Crystals of space group P-4m2: transverse speed of sound, minimum optical phonon frequency and elastic constant C33

This table covers 12 crystals of space group P-4m2. For each, it gives the transverse speed of sound, minimum optical phonon frequency and elastic constant C33, calculated with SevenNet-l3i5 in SevenNet.

| crystal | transverse speed of sound (km/s) | min. optical phonon at Γ (cm⁻¹) | C33 (GPa) |
|---|---|---|---|
| GaTlSb2 | 1.300 | 30.7 | 47.3 |
| GaInSb2 | 1.663 | 42.1 | 46.2 |
| MgHgS2 | 1.765 | 55.2 | 54.5 |
| ZnCuO2 | 1.828 | 87.5 | 130.9 |
| Li2VSe2 | 1.908 | 89.7 | 47.0 |
| MnCoNi3Pt3 | 2.467 | 84.8 | 259.9 |
| MnCoNi3Pd3 | 2.592 | 93.0 | 238.8 |
| Al3GaSb2P2 | 2.729 | 62.1 | 84.0 |
| Si3Sn | 3.072 | 128.1 | 90.8 |
| GaInN2 | 3.211 | 146.9 | 199.8 |
| GaAlP2 | 3.581 | 123.0 | 114.9 |
| TiAlN2 | 4.292 | 249.0 | 282.7 |

The transverse speed of sound is highest for TiAlN2, at 4.292 km/s, and lowest for GaTlSb2, at 1.300 km/s. The minimum optical phonon frequency largely follows the transverse speed of sound. Crystals with a higher transverse speed of sound mostly show a higher minimum optical phonon frequency. Al3GaSb2P2 and Li2VSe2 go against this trend. The transverse speed of sound of Al3GaSb2P2 is higher (2.729 km/s against 1.908 km/s). Yet its minimum optical phonon frequency is lower: 62.1 cm⁻¹ against 89.7 cm⁻¹. Calculations of this kind cannot confirm that each crystal can be made. Some of them exist only on paper.